Minimum optical phonon frequency and Young's modulus of crystals of three elements

We calculated the minimum optical phonon frequency and Young's modulus of 12 crystals of three elements with PET-OMAD-S in UPET, and the results are listed below.

```
crystal	structure	min. optical phonon at Γ (cm⁻¹)	Young's modulus (GPa)
Y2InN3	Immm	107.05	232.6
Hf2TiN3	P-3m1	109.32	372.8
MgScAg2	Heusler	84.95	79.2
MgSiS3	R-3	149.64	113.0
Al3PN2	Cmc2_1	167.91	222.2
VAlFe2	Heusler	243.26	325.7
HfMoSi	P-62m	90.47	234.3
MgHgS2	P3m1	41.44	40.8
Ta2MoSi6	C222	129.27	306.4
Si2Ge3Pb	I-4m2	46.61	69.2
SiGeSn2	C2/m	32.16	61.3
Au2SnBi	P-6m2	55.11	55.1
```

On the whole, crystals with a higher minimum optical phonon frequency also have a higher Young's modulus, though not every pair follows this. Not every crystal fits, though. MgSiS3 has a higher minimum optical phonon frequency than HfMoSi (149.64 cm⁻¹ against 90.47 cm⁻¹), yet a lower Young's modulus (113.0 GPa against 234.3 GPa). Of all the crystals in the table, Hf2TiN3 has the highest Young's modulus at 372.8 GPa, while MgHgS2 has the lowest Young's modulus at 40.8 GPa.